### Computed mean nearest-neighbour distance, density, Fermi velocity and formation energy for crystals that contain manganese

Below are calculated mean nearest-neighbour distance, density, Fermi velocity and formation energy for 7 crystals that contain manganese. The values come from rVV10 calculations run in VASP 6.6.1. Not all of these crystals are necessarily accessible in practice. Some have so far only been computed.

```
crystal           mean nearest-neighbour distance (Å)  density (g/cm³)  mean Fermi velocity (×10⁵ m/s)  formation energy (eV/atom)
MnCoNiPb (F-43m)                                 2.69             10.6                            3.12                      0.2668
MnCoNiGe (F-43m)                                 2.52              8.3                            2.81                     −0.1225
MnCoNiSn (F-43m)                                 2.63              8.7                            3.14                     −0.0592
Mn2PCl (P3m1)                                    2.35              3.5                            2.06                     −0.2483
MnCoNiSi (F-43m)                                 2.46              7.2                            2.80                     −0.2974
MnBN2 (P-6m2)                                    1.64              3.1                            0.79                     −0.0325
Mn2PI (P3m1)                                     2.42              4.6                            1.69                     −0.1017
```

The Fermi velocity ranges from 0.79 ×10⁵ m/s for MnBN2 to 3.14 ×10⁵ m/s for MnCoNiSn. Where the density is higher, the Fermi velocity is usually higher too. MnCoNiPb has a higher density than MnCoNiSn, 10.6 g/cm³ against 8.7 g/cm³, but a lower Fermi velocity, 3.12 ×10⁵ m/s against 3.14 ×10⁵ m/s. This runs against the trend. The mean Fermi velocity is 2.97 ×10⁵ m/s for the 4 crystals that contain nickel and 1.51 ×10⁵ m/s for all others.